# Table of electron affinity and ionisation energy for films that contain nitrogen

Calculations with PW91, performed in VASP, yield the electron affinity and ionisation energy of the 9 films that contain nitrogen listed below. Before these calculations, the structures were relaxed with PBEsol.

| crystal | crystal structure | film | electron affinity (eV) | ionisation energy (eV) |
|---|---|---|---|---|
| AlNO4(100) | P2_1 | 11.6 Å | 5.42 | 7.415 |
| Ge2SiN4(010) | P2_1/m | 7.6 Å | 4.99 | 5.961 |
| Si3N4(0001) | P6_3/m | 4.4 Å | 4.62 | 5.880 |
| AlN(110) | – | 11 Å, Al at the surface | 3.03 | 5.629 |
| AlB2N3(100) | I-4m2 | 8.1 Å | 3.96 | 5.393 |
| ScInN2(11-20) | P3m1 | 5.3 Å | 3.54 | 4.456 |
| ScN(001) | rock salt | 6.7 Å | 3.37 | 3.491 |
| YScN2(010) | C2/m | 8.3 Å | 2.66 | 2.941 |
| Sc2AlN3(100) | Cmc2_1 | 16.0 Å | 1.84 | 2.727 |

The electron affinity and the ionisation energy tend to rise together across the table. The tendency does not hold for ScInN2(11-20) and AlN(110). With an electron affinity of 3.54 eV, ScInN2(11-20) exceeds AlN(110) (3.03 eV), but the ionisation energy of ScInN2(11-20), 4.456 eV, is lower than that of AlN(110), 5.629 eV.

The largest electron affinity in the table belongs to AlNO4(100), with 5.42 eV, and the smallest to Sc2AlN3(100), with 1.84 eV. The 4 crystals that contain scandium have a mean electron affinity of 2.85 eV. For the remaining crystals the mean is 4.40 eV.